Calculated work function, density of states near the Fermi level and net spin moment per atom for a set of films with (10-10) faces

The table below lists the work function, density of states near the Fermi level and net spin moment per atom of 8 films with (10-10) faces. All values were calculated with PBEsol in the unnamed code.

| crystal | crystal structure | film | work function (eV) | DOS within 0.2 eV of the Fermi level (states/eV per atom) | net moment per atom (μB) |
|---|---|---|---|---|---|
| Co(10-10) | hcp | 8.5 Å | 4.874 | 0.93 | 1.673 |
| K2RhF6(10-10) | P-3m1 | 14.8 Å | 5.268 | 0.80 | 0.111 |
| Ti2Cr2Sb3As(10-10) | – | 14 Å, As at the surface | 4.676 | 0.60 | 0.605 |
| Cr3Fe4Ni2(10-10) | – | 10 Å, Ni at the surface | 5.052 | 1.26 | 0.806 |
| CrAg2O2(10-10) | – | 10 Å, Ag at the surface | 4.502 | 0.31 | 0.522 |
| NiPd(10-10) | R-3m | 5.4 Å | 4.913 | 1.67 | 0.577 |
| FeRu4(10-10) | – | 12 Å, Fe at the surface | 4.885 | 1.12 | 0.450 |
| FeSn(10-10) | P6/mmm | 12.0 Å | 4.363 | 0.78 | 0.984 |

Crystals with a higher density of states near the Fermi level generally have a larger work function as well, although the relation is not strict. NiPd(10-10) and K2RhF6(10-10) do not follow the tendency. The density of states near the Fermi level is 1.67 states/eV per atom for NiPd(10-10) and 0.80 states/eV per atom for K2RhF6(10-10), so higher for NiPd(10-10), while the work function of NiPd(10-10) (4.913 eV) is smaller than that of K2RhF6(10-10) (5.268 eV).